# Band gaps across crystals that contain titanium

This table covers 12 crystals that contain titanium. It shows band gaps. These were computed with PBEsol+U, using Quantum ESPRESSO. The crystal structures were relaxed beforehand with PBEsol. Mean atomic mass comes from the formula alone. No calculation is needed.

```
crystal    structure  mean atomic mass (u)  band gap (eV)
KLaTi2O6      P4/mmm                  37.0           2.07
BaTi2SnO6     P4/mmm                  44.8           1.71
HfTiPb2O6       P4mm                  73.7           2.43
CaTi2SnO6     P4/mmm                  35.1           1.85
TiO2          P3_121                  26.6           3.72
Ca2ZrTiO6     P4/mmm                  31.5           2.02
TiO2          P6_222                  26.6           3.71
TiO2           Fd-3m                  26.6           3.61
TiGeO4          P6_3                  30.7           4.52
Ti2GeSnO6     P4/mmm                  38.3           1.67
Ti2SnPbO6     P4/mmm                  51.8           1.53
NaLaTi2O6      I-42m                  35.4           2.40
```

TiGeO4 has the largest band gap, at 4.52 eV. Ti2SnPbO6 has the smallest, at 1.53 eV. Mean atomic mass and band gap tend to move in opposite directions. Where the mean atomic mass is higher, the band gap is usually smaller. Compare HfTiPb2O6 with CaTi2SnO6. HfTiPb2O6 has the higher mean atomic mass: 73.7 u against 35.1 u. Its band gap is larger, though: 2.43 eV against 1.85 eV. 4 crystals here contain tin. Their mean band gap is 1.69 eV. For the others, it is 3.06 eV.